Table of mean nearest-neighbour distance and density for crystals of space group C2/m

For 12 crystals of space group C2/m I calculated the mean nearest-neighbour distance and density with PET-MAD-S 1.6, using UPET. The results are in the table below.

| crystal | mean nearest-neighbour distance (Å) | density (g/cm³) |
|---|---|---|
| HfTa3N4 | 2.2279 | 14.63 |
| NbMo2Si6 | 2.6099 | 6.11 |
| IrTe2 | 2.6434 | 10.15 |
| CoNiSi4 | 2.2913 | 5.03 |
| ZnCd2C3N6 | 1.4954 | 4.64 |
| HgSn5Se6 | 2.9748 | 6.58 |
| Zr5NbN6 | 2.2628 | 7.32 |
| WMoSi4 | 2.5797 | 8.16 |
| Pt3Te2Se4 | 2.5701 | 8.89 |
| InCuTe2 | 2.8500 | 7.26 |
| RbK5Cl6 | 3.1308 | 2.14 |
| GaInS3 | 2.3382 | 4.27 |

Mean nearest-neighbour distance does not follow density in any obvious way in these data. The highest density in the table belongs to HfTa3N4 (14.63 g/cm³), the lowest to RbK5Cl6 (2.14 g/cm³).